# Results for crystals of space group P3m1: density, Debye temperature and elastic constant C11

The table lists density, Debye temperature and elastic constant C11 for 9 crystals of space group P3m1, all calculated with Stillinger-Weber in LAMMPS 22 Jul 2025.

\begin{tabular}{lrrr}
\hline
crystal & density (g/cm³) & elastic Debye temperature (K) & C11 (GPa) \\
\hline
Zn3TeS2 & 4.691 & 330 & 190 \\
Zn6TeSe3S2 & 4.940 & 307 & 145 \\
Zn2Cd4Se3S3 & 5.156 & 299 & 116 \\
ZnCd5Se3S3 & 5.273 & 292 & 114 \\
Zn2CdTeSe2 & 5.576 & 251 & 113 \\
Cd2HgSe2S & 6.342 & 236 & 97 \\
ZnHgSe2 & 6.963 & 204 & 100 \\
HgCdTe2 & 6.970 & 161 & 67 \\
Hg6Te3Se2S & 8.135 & 152 & 71 \\
\hline
\end{tabular}

The Debye temperature ranged from 152 K for Hg6Te3Se2S to 330 K for Zn3TeS2. The two rankings, by Debye temperature and by density, ran exactly opposite. Averaged over the 4 crystals that contain mercury, the Debye temperature was 188 K. For the rest it was 296 K.